## Formation energies of crystals of space group Amm2

The formation energies of 17 crystals of space group Amm2 are tabulated below. I obtained them from calculations with r2SCAN, carried out in VASP. I derived the mean atomic mass from each formula. It is not an output of the calculations.

```
crystal	formation energy (eV/atom)	mean atomic mass (u)
TiSi3C4	-0.2454	22.5
ScZr3B2C4	-0.7901	38.8
Ti3Al8W	-0.3640	45.3
Zr2TiNbSi8	-0.5528	45.7
YSc2In2N5	-1.2099	47.8
Zr2HfTaO8	-3.4802	55.8
Zr2TiMoN2	-1.1827	59.0
CaHf2SnO6	-3.1903	61.2
ZrHfTi2N2	-1.4324	65.6
Al2Ga2SbAs3	-0.4321	67.5
HfTiPb2O6	-2.7316	73.7
CaLaAuSi3	-0.7296	76.7
Hf2Ni8As3P	-0.5930	77.3
SrLaAuSi3	-0.7283	84.6
BaLaAuSi3	-0.6817	92.9
Ta3CN2	-1.0518	97.1
In4Sb3As	-0.2618	112.4
```

Within this table, the formation energy does not follow the mean atomic mass in either direction.